Density of states near the Fermi level, volume per atom and density across a set of crystals of space group Pmm2

This section looks at 11 crystals of space group Pmm2. For each of them, the density of states near the Fermi level, volume per atom and density were calculated with PBE, using VASP 6.6.1.

```
crystal      DOS within 0.2 eV of the Fermi level (states/eV per atom)  volume per atom (Å³)  density (g/cm³)
In2B2SbAs2P                                                      0.112                21.460            5.357
GaSbAsN                                                          0.251                20.067            5.801
Ge2SnPb                                                          0.206                31.859            6.139
Ti2VWSi4                                                         0.510                14.477            6.349
ZrVN2                                                            0.635                10.612            6.657
BaCaAu2Si2                                                       0.581                25.299            6.864
Fe3Ni5                                                           0.994                11.214            8.533
HfTa2VSi4                                                        0.473                15.861            9.209
TaReMo2P4                                                        0.375                14.787            9.586
TiWCN                                                            0.646                10.365           10.322
Au6SnSb                                                          0.324                20.270           14.564
```

Looking at the density of states near the Fermi level, the two ends of the range are Fe3Ni5 with 0.994 states/eV per atom and In2B2SbAs2P with 0.112 states/eV per atom. As a rough trend, the volume per atom is smaller for crystals whose density of states near the Fermi level is higher. BaCaAu2Si2 and GaSbAsN go against this tendency. BaCaAu2Si2 has the higher density of states near the Fermi level of the two (0.581 states/eV per atom against 0.251 states/eV per atom), but its volume per atom (25.299 Å³) is larger than that of GaSbAsN (20.067 Å³). For the crystals that contain antimony, 3 in total, the mean density of states near the Fermi level is 0.229 states/eV per atom. For the rest it is 0.552 states/eV per atom.